**Computed volume per atom and density across crystals of the CdI2 type**

The following values of volume per atom and density were calculated for 9 crystals of the CdI2 type with PBE, using VASP 6.6.1. The mean atomic mass in the table is taken from the chemical formula, not from the calculations.

\begin{tabular}{lrrr}
\hline
crystal & volume per atom (Å³) & mean atomic mass (u) & density (g/cm³) \\
\hline
Cs2Au & 72.2 & 154.3 & 3.55 \\
KI2 & 46.8 & 97.6 & 3.46 \\
Na2Bi & 29.1 & 85.0 & 4.84 \\
LiHg2 & 22.4 & 136.0 & 10.09 \\
Bi2O & 22.3 & 144.7 & 10.76 \\
Ge2As & 20.2 & 73.4 & 6.04 \\
Ta2C & 14.0 & 124.6 & 14.80 \\
CsC2 & 13.9 & 52.3 & 6.25 \\
CuH2 & 9.1 & 21.9 & 3.97 \\
\hline
\end{tabular}

The volume per atom ranges from 9.1 Å³ for CuH2 to 72.2 Å³ for Cs2Au. Crystals with a larger volume per atom tend to have a higher mean atomic mass. The tendency does not hold for KI2 and Bi2O. The volume per atom of KI2 is larger, 46.8 Å³ against 22.3 Å³, but its mean atomic mass, 97.6 u, is lower than that of Bi2O, 144.7 u. The tendency also fails for Na2Bi relative to Ta2C. With a larger volume per atom of 29.1 Å³ compared with 14.0 Å³, Na2Bi nevertheless shows a lower mean atomic mass, 85.0 u against 124.6 u. Ta2C and CsC2 match closely in volume per atom (14.0 Å³, 13.9 Å³) but not in mean atomic mass (124.6 u, 52.3 u).